**Calculated density and refractive index of crystals that contain barium**

Listed here are 7 crystals that contain barium with their density and refractive index. The values were calculated with PBE+D3(BJ), using VASP.

| crystal | structure | density (g/cm³) | long-wavelength refractive index |
|---|---|---|---|
| BaCl2 | CdI2 type | 3.250 | 1.662 |
| BaCl2 | fluorite | 3.516 | 1.716 |
| BaCl2 | Pnma | 3.917 | 1.808 |
| BaCl2 | P-62m | 3.944 | 1.816 |
| BaI2 | CdI2 type | 4.314 | 1.870 |
| BaI2 | Pnma | 5.259 | 2.113 |
| BaI2 | P-62m | 5.305 | 2.130 |

No crystal in the table exceeds the density of BaI2 (P-62m), which is 5.305 g/cm³, and none falls below that of BaCl2 (CdI2 type), which is 3.250 g/cm³. The ranking by refractive index and the ranking by density agree without exception.